**Crystals of three elements: entropy at 298 K, band gap and Grüneisen parameter**

Here we look at 8 crystals of three elements. Their entropy at 298 K, band gap and Grüneisen parameter were calculated with PBEsol, using Quantum ESPRESSO, and are given in the table.

```
crystal           entropy at 298 K (J/(K·mol of atoms))  band gap (eV)  Grüneisen parameter at 300 K
CsK3Br4 (Pm-3m)                                    52.4          4.018                          1.66
Y2ZnHg (Heusler)                                   46.9          0.000                          1.44
ZnCd3Te4 (P-43m)                                   45.8          0.741                          0.63
Y2ZnCu (Heusler)                                   43.1          0.000                          1.38
Ba2SeS (P4/mmm)                                    42.7          1.901                          1.51
Ti3Ru4Si (Im-3m)                                   24.9          0.000                          1.78
Al3BP4 (P-43m)                                     18.7          1.003                          0.57
LiPN2 (I-42d)                                      10.1          3.633                          1.11
```

Knowing the entropy at 298 K of a crystal in this table does not tell us much about its band gap. On average, the band gap is 0.247 eV for the 3 crystals that contain zinc and 2.111 eV for the rest. Although Y2ZnCu and Ba2SeS are very close in entropy at 298 K, at 43.1 J/(K·mol of atoms) and 42.7 J/(K·mol of atoms), their band gaps of 0.000 eV and 1.901 eV are far apart.